## Crystals that contain copper: Young's modulus, volume per atom and Poisson's ratio

Below are Young's modulus, volume per atom and Poisson's ratio of 13 crystals that contain copper, calculated with MACE-MPA-0 using MACE 0.3.16.

| crystal | structure | Young's modulus (GPa) | volume per atom (Å³) | Poisson's ratio |
|---|---|---|---|---|
| Mg3CuO4 | Cm | 97 | 11.28 | 0.37 |
| CoCu2 | I4/mmm | 156 | 11.62 | 0.32 |
| Al2CuRu3 | P4/mmm | 273 | 13.39 | 0.28 |
| MnInCu2 | Heusler | 100 | 15.14 | 0.35 |
| Ni4Cu5Pt | P4/mmm | 122 | 11.92 | 0.38 |
| Co4NiCu3 | P2 | 215 | 11.31 | 0.30 |
| GaNi4CuSe8 | F-43m | 72 | 19.21 | 0.34 |
| CoNiCu2 | Pmmm | 179 | 11.48 | 0.31 |
| Cu3AuO2 | R-3m | 13 | 14.27 | 0.47 |
| NiCu2Sn | Cmcm | 117 | 13.85 | 0.34 |
| TaNb5Co4Cu2 | I4/mmm | 125 | 14.53 | 0.37 |
| CoCu | Amm2 | 164 | 11.43 | 0.32 |
| In2CuSn2 | C2/c | 30 | 24.14 | 0.39 |

At 0.47, the Poisson's ratio of Cu3AuO2 is the highest here. The Poisson's ratio of Al2CuRu3, 0.28, is the lowest. A higher Poisson's ratio usually goes with a lower Young's modulus. One exception is Ni4Cu5Pt. Its Poisson's ratio is higher than that of GaNi4CuSe8 (0.38 vs 0.34), but its Young's modulus is higher (122 GPa vs 72 GPa).